# Table of maximum zone-centre phonon frequency without LO shift, formation energy and density for crystals that contain beryllium

The table below lists maximum zone-centre phonon frequency without LO shift, formation energy and density for 15 crystals that contain beryllium. These are calculated values, obtained with PET-OMAD-S using UPET. The mean atomic mass is listed for reference. It is fixed by the formula rather than computed.

<table>
<tr><th>crystal</th><th>structure</th><th>max. phonon at Γ, no LO shift (cm⁻¹)</th><th>formation energy (eV/atom)</th><th>mean atomic mass (u)</th><th>density (g/cm³)</th></tr>
<tr><td>BeHgS2</td><td>P4/mmm</td><td>351</td><td>-0.067</td><td>68.4</td><td>6.7</td></tr>
<tr><td>BePb3SeS3</td><td>R3m</td><td>410</td><td>-0.401</td><td>100.7</td><td>6.1</td></tr>
<tr><td>BePd2</td><td>I4/mmm</td><td>450</td><td>-0.525</td><td>74.0</td><td>10.1</td></tr>
<tr><td>LiBeSb</td><td>P6_3mc</td><td>454</td><td>-0.280</td><td>45.9</td><td>4.6</td></tr>
<tr><td>BeCd2HgSe4</td><td>Pm</td><td>472</td><td>-0.496</td><td>93.8</td><td>6.2</td></tr>
<tr><td>Be2Cd2HgTe5</td><td>R3m</td><td>480</td><td>-0.235</td><td>108.1</td><td>6.1</td></tr>
<tr><td>Be2Cd4Te3Se3</td><td>P3m1</td><td>512</td><td>-0.397</td><td>90.6</td><td>5.6</td></tr>
<tr><td>Be3CdTe2Se2</td><td>Pm</td><td>524</td><td>-0.486</td><td>69.1</td><td>5.2</td></tr>
<tr><td>Be2CdGe2</td><td>P4/nmm</td><td>535</td><td>0.250</td><td>55.1</td><td>6.0</td></tr>
<tr><td>Zn2Be2Te3S</td><td>Cm</td><td>547</td><td>-0.477</td><td>70.5</td><td>5.2</td></tr>
<tr><td>LiBeAs</td><td>P4/nmm</td><td>558</td><td>-0.499</td><td>30.3</td><td>3.6</td></tr>
<tr><td>LiBe2GeSn</td><td>P4/nmm</td><td>584</td><td>0.056</td><td>43.3</td><td>4.5</td></tr>
<tr><td>BeCd2SeS2</td><td>P3m1</td><td>588</td><td>-0.617</td><td>62.8</td><td>4.7</td></tr>
<tr><td>BeHgS2</td><td>R3m</td><td>592</td><td>-0.518</td><td>68.4</td><td>5.9</td></tr>
<tr><td>BeCdNCl</td><td>P3m1</td><td>1106</td><td>-0.337</td><td>42.7</td><td>4.1</td></tr>
</table>

Looking at the maximum zone-centre phonon frequency without LO shift, the range runs from 351 cm⁻¹ for BeHgS2 (P4/mmm) up to 1106 cm⁻¹ for BeCdNCl. If you compare maximum zone-centre phonon frequencies without LO shift and densities, the crystals with the higher maximum zone-centre phonon frequencies without LO shift mostly have the lower densities.

An example that does not fit is Be2CdGe2 against LiBeSb: 535 cm⁻¹ against 454 cm⁻¹ in maximum zone-centre phonon frequency without LO shift, but 6.0 g/cm³ against 4.6 g/cm³ in density, so the density of Be2CdGe2 is higher. With maximum zone-centre phonon frequencies without LO shift of 450 cm⁻¹ and 454 cm⁻¹, BePd2 and LiBeSb are very close in maximum zone-centre phonon frequency without LO shift. Their densities, 10.1 g/cm³ and 4.6 g/cm³, are not.